## Table of longitudinal speed of sound, shear modulus and elastic constant C12 for crystals of space group P3m1

The values below are calculated, not measured. They give the longitudinal speed of sound, shear modulus and elastic constant C12 of 11 crystals of space group P3m1, from PET-MAD-S 1.6 runs in UPET 0.3.1. The mean atomic mass is not a calculated result. It follows from the formula.

```
crystal,longitudinal speed of sound (km/s),shear modulus (GPa),C12 (GPa),mean atomic mass (u)
Ge5SnTeSe5,3.2,20.39,20,84
Cd5Hg3SeS7,3.6,13.87,51,92
Al2In4Sb5P,3.9,23.15,34,96
Cu4BrCl3,4.0,10.41,52,55
GaAlSb2,4.3,29.25,35,85
AlGa7Sb4As4,4.4,34.10,36,81
Sn5PbC6,5.6,80.55,79,73
Al6SbAs3N2,5.6,30.44,71,45
MgGeN2,7.6,83.70,90,31
Sc3Al2InN6,7.7,60.80,115,32
Ti3NbAl2N2,7.8,114.65,54,40
```

The elastic constant C12 is highest for Sc3Al2InN6 (115 GPa) and lowest for Ge5SnTeSe5 (20 GPa). The mean atomic mass and the elastic constant C12 tend to move in opposite ways. A higher mean atomic mass usually comes with a lower elastic constant C12. Among the departures from this tendency is Cd5Hg3SeS7. Its mean atomic mass of 92 u exceeds the 84 u of Ge5SnTeSe5, whereas its elastic constant C12 (51 GPa) is higher than the 20 GPa found for Ge5SnTeSe5. Group the crystals that contain nitrogen. There are 4 of them, with a mean elastic constant C12 of 82 GPa. The others average 44 GPa.

Keep in mind that these calculations do not show whether every crystal can be made. Some exist only on paper.